For 18 crystals of two elements, the table gives the Fermi velocity and density of states near the Fermi level. These values come from calculations with PBE, carried out in GPAW with local orbitals. The mean atomic mass is not a calculated result. It follows directly from the formula.

```
crystal              mean atomic mass (u)  mean Fermi velocity (×10⁵ m/s)  DOS within 0.2 eV of the Fermi level (states/eV per atom)
TlBi (zinc blende)                  206.7                             6.6                                                      0.267
GePb (zinc blende)                  139.9                             7.8                                                      0.188
Ir2P (antifluorite)                 138.5                             9.8                                                      0.301
TaMo (Cmmm)                         138.4                             6.5                                                      0.723
CdSb (NiAs type)                    117.1                             9.5                                                      0.503
CdSb (wurtzite)                     117.1                             7.1                                                      0.520
CdSb (zinc blende)                  117.1                             5.7                                                      0.866
HfN (rock salt)                      96.2                            11.0                                                      0.304
Co3Ir (P-6m2)                        92.3                             2.9                                                      1.183
CoAg (WC type)                       83.4                             3.5                                                      0.984
YCu (CsCl type)                      76.2                             5.6                                                      0.613
InP (rock salt)                      72.9                             7.0                                                      0.560
Co3Pd (P-6m2)                        70.8                             2.9                                                      1.030
Co3Rh (P-6m2)                        69.9                             3.2                                                      1.033
Co3Cu (Cu3Au type)                   60.1                             3.0                                                      1.124
Fe3Si (Fm-3m)                        48.9                             2.5                                                      0.782
VP (NiAs type)                       41.0                             2.3                                                      0.640
Be2B (antifluorite)                   9.6                            10.0                                                      0.241
```

No crystal in the table exceeds HfN in Fermi velocity, which reaches 11.0 ×10⁵ m/s there, and none falls below VP, at 2.3 ×10⁵ m/s. There is an inverse tendency here: a higher Fermi velocity usually comes with a lower density of states near the Fermi level. The tendency does not always hold. For Co3Rh the Fermi velocity is 3.2 ×10⁵ m/s, for VP it is 2.3 ×10⁵ m/s. The density of states near the Fermi level of Co3Rh is 1.033 states/eV per atom, which is higher than the 0.640 states/eV per atom of VP.